Substitution energy and distance to the site's neighbours for oxygen-doped crystals

For 11 oxygen-doped crystals we ran PBEsol calculations in Quantum ESPRESSO 7.5. The table shows the resulting substitution energy and distance to the site's neighbours.

```
crystal   crystal structure                     defect  substitution energy (eV)  mean distance to neighbours (Å)
Li4RhH4                I4/m  O-doped, cell of 36 atoms                     -3.54                           1.8206
Ge3N4                P6_3/m  O-doped, cell of 28 atoms                     -0.43                           1.9290
Ba3NaN             P6_3/mmc  O-doped, cell of 30 atoms                     -3.18                           2.7148
ZrHfN2               P4/nmm  O-doped, cell of 32 atoms                     -1.01                           2.3430
V3Ga3N8                 P-6  O-doped, cell of 28 atoms                     -2.26                           1.8880
HfNbCN                 P3m1  O-doped, cell of 36 atoms                     -1.51                           2.2937
YSc4N5                 R-3m  O-doped, cell of 30 atoms                     -3.23                           2.3370
VB2                  P6/mmm  O-doped, cell of 24 atoms                      2.16                           1.6815
AlGa5N6                  Cm  O-doped, cell of 36 atoms                     -0.59                           2.0071
Hf3Ge3N8                 R3  O-doped, cell of 28 atoms                     -1.39                           2.0456
CaGaN                P4/nmm  O-doped, cell of 24 atoms                     -3.47                           1.9146
```

O-doped VB2 comes out on top in substitution energy, at 2.16 eV, while O-doped Li4RhH4 sits at the bottom with -3.54 eV. In this table there is no clear relation between distance to the site's neighbours and substitution energy. O-doped Ge3N4 and O-doped CaGaN have nearly the same distance to the site's neighbours (1.9290 Å and 1.9146 Å), but their substitution energy differs clearly: -0.43 eV against -3.47 eV.